Summary of electron affinity, band gap and mean nearest-neighbour distance in films that contain selenium

Using SIESTA with PBEsol+D3, we computed electron affinity, band gap and mean nearest-neighbour distance for 6 films that contain selenium. The values follow.

\begin{tabular}{lrrrrr}
\hline
crystal & crystal structure & film & electron affinity (eV) & band gap (eV) & mean nearest-neighbour distance (Å) \\
\hline
Li2Se(111) & antifluorite & 6.9 Å & 0.988 & 3.56 & 2.52 \\
MgZnSe2(11-20) & R3m & 8.2 Å & 3.536 & 2.49 & 2.45 \\
Zn2TeSe(10-10) & – & 7 Å, Se at the surface & 3.649 & 2.15 & 2.46 \\
Zn3Te2Se(11-20) & P3m1 & 6.4 Å & 3.671 & 1.70 & 2.52 \\
Hg5TeSe4(100) & I-4m2 & 4.4 Å & 3.963 & 1.33 & 2.63 \\
GaCuSe2(110) & I-42d & 7.9 Å & 3.856 & 1.28 & 2.38 \\
\hline
\end{tabular}

The band gap spans from 1.28 eV for GaCuSe2(110) to 3.56 eV for Li2Se(111). Crystals whose electron affinity is larger tend to have a smaller band gap. Compared with GaCuSe2(110), Hg5TeSe4(100) has a larger electron affinity (3.963 eV, 3.856 eV) and still a larger band gap (1.33 eV, 1.28 eV). For the 3 entries that contain tellurium, the mean band gap comes to 1.73 eV, compared with 2.44 eV for the rest.